# Volume per atom and density of crystals of the Cu3Au type

Calculated with PBE in the unnamed plane-wave code: volume per atom and density of 9 crystals of the Cu3Au type. No calculation went into the mean atomic mass. It is taken from the formula. With PBE, densities usually come out slightly low, since volumes come out slightly larger than measured.

```
crystal  mean atomic mass (u)  volume per atom (Å³)  density (g/cm³)
K3Al                    36.07                  47.8             1.25
Sr3Pt                  114.49                  34.0             5.59
NaTi3                   41.65                  18.9             3.67
Mg3W                    64.19                  18.5             5.77
TlMo3                  123.06                  17.1            11.97
Pd3Cl                   88.68                  16.5             8.93
Pt3Se                  166.05                  16.4            16.76
CoGe3                   69.21                  16.2             7.10
Mo3S                    79.98                  15.1             8.82
```

Crystals with a higher density mostly have a smaller volume per atom. The tendency does not always hold. For TlMo3, the density is higher than for CoGe3 (11.97 g/cm³ against 7.10 g/cm³), and still its volume per atom is larger (17.1 Å³ against 16.2 Å³).

Heavier atoms explain why TlMo3 outweighs CoGe3 per unit volume. The mean atomic mass is 123.06 u for TlMo3 and 69.21 u for CoGe3. With density equal to mean atomic mass over volume per atom, this outweighs the larger volume per atom of TlMo3. K3Al has the largest volume per atom in the table, 47.8 Å³. Mo3S has the smallest, 15.1 Å³.